### Crystals of four elements compared by formation energy and degree of spin polarisation near the Fermi level

The table lists the formation energy and degree of spin polarisation near the Fermi level of 10 crystals of four elements, calculated with r2SCAN in VASP. Mean atomic mass comes from the formula, not from the calculations.

<table>
<tr><th>crystal</th><th>structure</th><th>formation energy (eV/atom)</th><th>degree of spin polarisation (%)</th><th>mean atomic mass (u)</th></tr>
<tr><td>Sr2HfRuO6</td><td>C2/m</td><td>-2.9141</td><td>100</td><td>55</td></tr>
<tr><td>Sr2CuWO6</td><td>Fm-3m</td><td>-2.5007</td><td>100</td><td>52</td></tr>
<tr><td>Sc2FeRuO6</td><td>C2/m</td><td>-2.0473</td><td>77</td><td>34</td></tr>
<tr><td>ZrRuPb2O6</td><td>Fm-3m</td><td>-1.9573</td><td>100</td><td>70</td></tr>
<tr><td>La2MnAlSe6</td><td>Fm-3m</td><td>-1.3095</td><td>76</td><td>83</td></tr>
<tr><td>FeRuBi2O6</td><td>R-3m</td><td>-1.1991</td><td>100</td><td>67</td></tr>
<tr><td>Nb2CrCN2</td><td>Imm2</td><td>-0.8511</td><td>23</td><td>46</td></tr>
<tr><td>Al5CoNi3Cu</td><td>P4mm</td><td>-0.5873</td><td>3</td><td>43</td></tr>
<tr><td>MnFeNiPd</td><td>P4mm</td><td>-0.1944</td><td>58</td><td>69</td></tr>
<tr><td>AlCoCuRu</td><td>P4mm</td><td>-0.0945</td><td>64</td><td>63</td></tr>
</table>

The degree of spin polarisation near the Fermi level mostly falls as the formation energy rises: a higher formation energy tends to come with a lower degree of spin polarisation near the Fermi level. FeRuBi2O6 goes against this: its formation energy is higher than that of Sc2FeRuO6 (-1.1991 eV/atom against -2.0473 eV/atom), yet its degree of spin polarisation near the Fermi level is higher (100 % against 77 %). AlCoCuRu and Nb2CrCN2 form one more exception, as AlCoCuRu has the higher formation energy of the two (-0.0945 eV/atom and -0.8511 eV/atom) but a higher degree of spin polarisation near the Fermi level (64 % and 23 %). Averaged over the 5 crystals that contain oxygen, the degree of spin polarisation near the Fermi level is 95 %, against 45 % for the remainder.